**Calculated surface energy, band gap, work function and density of states near the Fermi level of films that contain tin**

Here you find 7 films that contain tin with their surface energy, band gap, work function and density of states near the Fermi level, all calculated with PBEsol using Quantum ESPRESSO.

| crystal | crystal structure | film | surface energy (J/m²) | band gap (eV) | work function (eV) | DOS within 0.2 eV of the Fermi level (states/eV per atom) |
|---|---|---|---|---|---|---|
| In2AuSn2(010) | Fmm2 | 9.7 Å | 0.45 | 0.00 | 4.167 | 0.442 |
| CuAg2Sn(100) | Pmn2_1 | 4.6 Å | 0.85 | 0.00 | 4.541 | 0.492 |
| PdPt2Sn6(10-10) | P-3m1 | 15.7 Å | 0.88 | 0.00 | 4.407 | 0.468 |
| CoCu3Sn4(10-10) | P-3m1 | 10.4 Å | 1.13 | 0.00 | 4.309 | 0.569 |
| CuPtSn2(11-20) | P-3m1 | 8.2 Å | 1.16 | 0.00 | 4.638 | 0.541 |
| Si4Ge2SnC3(100) | I-4m2 | 6.9 Å | 1.25 | 0.00 | 4.601 | 0.224 |
| Ni2CuSn(010) | Ama2 | 9.2 Å | 1.42 | 0.00 | 4.606 | 0.722 |

On the whole, work function rises with surface energy in this table, though not in every case. Not every pair fits. The work function of CoCu3Sn4(10-10) is smaller than that of CuAg2Sn(100) (4.309 eV against 4.541 eV), although the surface energy of CoCu3Sn4(10-10) is higher (1.13 J/m² against 0.85 J/m²). The surface energy ranges from 0.45 J/m² for In2AuSn2(010) up to 1.42 J/m² for Ni2CuSn(010).